### Results for crystals of space group P4/mmm: maximum zone-centre phonon frequency without LO shift and density

For 11 crystals of space group P4/mmm, the maximum zone-centre phonon frequency without LO shift and density were calculated with PET-OMAD-S, using UPET. The results are given in the table below.

```
crystal   max. phonon at Γ, no LO shift (cm⁻¹)  density (g/cm³)
WSeO6                                      784             5.77
Ta2CN                                      604            15.06
Co2RuSi3                                   447             7.59
Rb2PtCl4                                   332             3.81
Ti2NbAl5                                   327             4.26
TaNbAg2                                    200            12.08
Zn2CuAg                                    192             9.15
AuPt                                       176            20.50
NaPb                                       155             6.98
HgSnSe2                                    142             8.20
SnPbTeSe                                    96             7.38
```

The maximum zone-centre phonon frequency without LO shift ranges from 96 cm⁻¹ for SnPbTeSe to 784 cm⁻¹ for WSeO6. No consistent pattern links the maximum zone-centre phonon frequency without LO shift to the density here.